Calculated values of density of states near the Fermi level, Poisson's ratio, Debye temperature and Young's modulus are reported here for 11 crystals that contain niobium. All calculations used PBE as implemented in Quantum ESPRESSO.

| crystal | structure | DOS within 0.2 eV of the Fermi level (states/eV per atom) | Poisson's ratio | elastic Debye temperature (K) | Young's modulus (GPa) |
|---|---|---|---|---|---|
| NbN | WC type | 0.114 | 0.222 | 762.2 | 523.27 |
| TaNbP2 | Imm2 | 0.181 | 0.258 | 474.0 | 286.08 |
| SrNbO3 | cubic perovskite | 0.249 | 0.293 | 537.5 | 216.15 |
| NbO | Pm-3m | 0.382 | 0.244 | 651.0 | 375.01 |
| Hf3NbN4 | Pm-3m | 0.405 | 0.272 | 509.7 | 378.97 |
| Zr3NbN4 | Pm-3m | 0.416 | 0.262 | 648.8 | 373.89 |
| Ti3NbN4 | Pm-3m | 0.443 | 0.228 | 855.0 | 466.71 |
| Nb4CN3 | Pm-3m | 0.477 | 0.288 | 648.4 | 391.54 |
| NbC | zinc blende | 0.497 | 0.351 | 460.4 | 183.94 |
| NbP | rock salt | 0.756 | 0.300 | 464.4 | 205.30 |
| TaNb | CsCl type | 1.500 | 0.376 | 254.5 | 136.65 |

Ti3NbN4 has the highest Debye temperature, at 855.0 K. TaNb has the lowest, at 254.5 K. A higher Poisson's ratio mostly goes with a lower Debye temperature in this table. The tendency does not hold for Nb4CN3 compared with TaNbP2. With Poisson's ratio values of 0.288 and 0.258, their Debye temperatures are 648.4 K and 474.0 K, so the Debye temperature of Nb4CN3 is higher. Averaged over the 5 entries that contain nitrogen, the Debye temperature is 684.8 K, compared with 473.6 K for the rest.